This table gives the mean nearest-neighbour distance and density for 19 crystals of space group Pmmn. The values come from calculations with PET-OMat-S+D3(BJ), done in UPET 0.3.1. The column with the mean atomic mass is not a computed result. It is derived from the formula.

\begin{tabular}{lrrr}
\hline
crystal & mean nearest-neighbour distance (Å) & mean atomic mass (u) & density (g/cm³) \\
\hline
Rb3AuGe4 & 2.889 & 93.0 & 4.83 \\
AlClO & 2.012 & 26.1 & 2.92 \\
WMoS4 & 2.401 & 68.0 & 6.43 \\
WMoSe4 & 2.530 & 99.3 & 8.29 \\
ScInN2 & 2.246 & 46.9 & 6.52 \\
LiMnO2 & 1.966 & 23.5 & 4.17 \\
HfNCl & 2.277 & 76.0 & 6.61 \\
ZrHfO4 & 2.067 & 55.6 & 8.27 \\
V2O5 & 1.722 & 26.0 & 3.33 \\
AlOF & 1.853 & 20.7 & 3.37 \\
KAgBr2 & 2.911 & 76.7 & 4.41 \\
Ta2O5 & 1.942 & 63.1 & 7.49 \\
HfBrN & 2.326 & 90.8 & 7.21 \\
ScAlN2 & 2.069 & 25.0 & 4.24 \\
InBrO & 2.333 & 70.2 & 5.38 \\
GaSBr & 2.459 & 60.6 & 4.39 \\
TiBrN & 2.200 & 47.3 & 4.35 \\
Cs3AuGe4 & 2.963 & 110.8 & 5.16 \\
K3AuGe4 & 2.830 & 75.6 & 4.30 \\
\hline
\end{tabular}

At the top of the range in mean nearest-neighbour distance stands Cs3AuGe4, with 2.963 Å. At the bottom stands V2O5, with 1.722 Å. As a tendency, the mean nearest-neighbour distance is larger in crystals whose mean atomic mass is higher. This does not hold for every pair. HfNCl and GaSBr go against this tendency. The mean atomic mass of HfNCl is higher, 76.0 u against 60.6 u. Yet its mean nearest-neighbour distance is smaller, 2.277 Å against 2.459 Å. HfNCl and KAgBr2 are close in mean atomic mass (76.0 u, 76.7 u). They differ clearly in mean nearest-neighbour distance (2.277 Å, 2.911 Å). Along K3AuGe4 2.830 Å, Rb3AuGe4 2.889 Å, Cs3AuGe4 2.963 Å, one element is replaced by the next one down its group. Each step raises the mean nearest-neighbour distance.